Comparing band gaps across crystals of space group Fm-3m

This table lists the band gaps of 7 crystals of space group Fm-3m. The values were calculated with PBE+D3(BJ) in Quantum ESPRESSO. The atomic positions and cells were relaxed with PBE beforehand. Unlike the other values, the mean atomic mass is not a result of the calculations. It is taken from the formula.

```
crystal     band gap (eV)  mean atomic mass (u)
K2NaAlF6             6.89                  24.2
Cs2SnCl6             2.65                  66.4
Rb2TeBr6             2.05                  86.4
Cs2CuAsCl6           0.53                  61.7
Cs2CuAsBr6           0.21                  88.4
Cs2CuAsI6            0.00                 116.6
Ba2SnPbO6            0.00                  69.7
```

When the mean atomic mass is higher, the band gap is usually smaller. One exception can be seen when Cs2CuAsBr6 is compared with Ba2SnPbO6. Cs2CuAsBr6 has the higher mean atomic mass, 88.4 u against 69.7 u. But its band gap is larger, 0.21 eV against 0.00 eV.

Of the crystals in the table, 3 contain copper. Their mean band gap is 0.25 eV. The mean band gap of all others is 2.90 eV. In the series Cs2CuAsCl6 0.53 eV, Cs2CuAsBr6 0.21 eV, Cs2CuAsI6 0.00 eV, one element is replaced by the next one down its group. Each step decreases the band gap.